Listed: densities of 7 crystals of space group P4/mmm, computed with BLYP in the unnamed code. The mean atomic mass is not a calculated result. It follows from the formula. With BLYP, volumes usually come out slightly too large, which makes densities slightly too low.

| crystal | density (g/cm³) | mean atomic mass (u) |
|---|---|---|
| MgSi | 2.34 | 26 |
| ZnNi | 8.07 | 62 |
| NaBi | 6.30 | 116 |
| VIr | 13.93 | 122 |
| MnPt | 12.97 | 125 |
| FePt | 14.10 | 125 |
| NiPt | 14.85 | 127 |

A tendency is seen: as the density rises, the mean atomic mass mostly rises with it. The trend is not followed by ZnNi and NaBi. The density of ZnNi is higher (8.07 g/cm³, against 6.30 g/cm³ for NaBi), while the mean atomic mass of ZnNi, at 62 u, is lower than the 116 u of NaBi. Volume per atom: 30.6 Å³ for NaBi, 12.8 Å³ for ZnNi. This accounts for the lower density of NaBi, even though its atoms are heavier, because density is mean atomic mass divided by volume per atom. The 3 crystals that contain platinum have a mean density of 13.97 g/cm³, the others a mean of 7.66 g/cm³. The density ranges from 2.34 g/cm³ for MgSi to 14.85 g/cm³ for NiPt.